Calculated values: entropy at 298 K and elastic constant C33 of crystals that contain antimony

The table below lists the entropy at 298 K and elastic constant C33 of 11 crystals that contain antimony, calculated with PBEsol in Quantum ESPRESSO.

```
crystal,structure,entropy at 298 K (J/(K·mol of atoms)),C33 (GPa)
Na3Sb,P6_3/mmc,42.73,48.1
Ba2SbCl,R-3m,49.09,22.2
BaMg2Sb2,P-3m1,39.02,68.7
SrCa2SbN,P4/mmm,33.42,127.0
B2SbAs,R3m,18.29,287.8
MoSb,WC type,32.44,299.3
CaZnSbF,P4/nmm,35.98,76.0
BaAuSb,P6_3/mmc,49.45,61.4
SrSb2O6,P-31m,20.18,101.2
InSb,wurtzite,44.67,83.7
Al2SbAs,R3m,30.37,120.6
```

At 299.3 GPa, MoSb has the highest elastic constant C33 in the table, and Ba2SbCl, at 22.2 GPa, has the lowest. A higher entropy at 298 K tends to go with a lower elastic constant C33, although the relation is not strict. The tendency does not hold for SrCa2SbN and SrSb2O6: SrCa2SbN has the higher entropy at 298 K of the two, 33.42 J/(K·mol of atoms) against 20.18 J/(K·mol of atoms), but its elastic constant C33, 127.0 GPa, is higher than that of SrSb2O6, 101.2 GPa. The comparison of InSb with BaMg2Sb2 also runs against the tendency. With an entropy at 298 K of 44.67 J/(K·mol of atoms), compared with 39.02 J/(K·mol of atoms) for BaMg2Sb2, InSb has the higher entropy at 298 K of the two, but its elastic constant C33 is higher: 83.7 GPa against 68.7 GPa. Separating the 3 crystals that contain barium from the rest gives mean elastic constant C33 values of 50.8 GPa and 143.0 GPa respectively.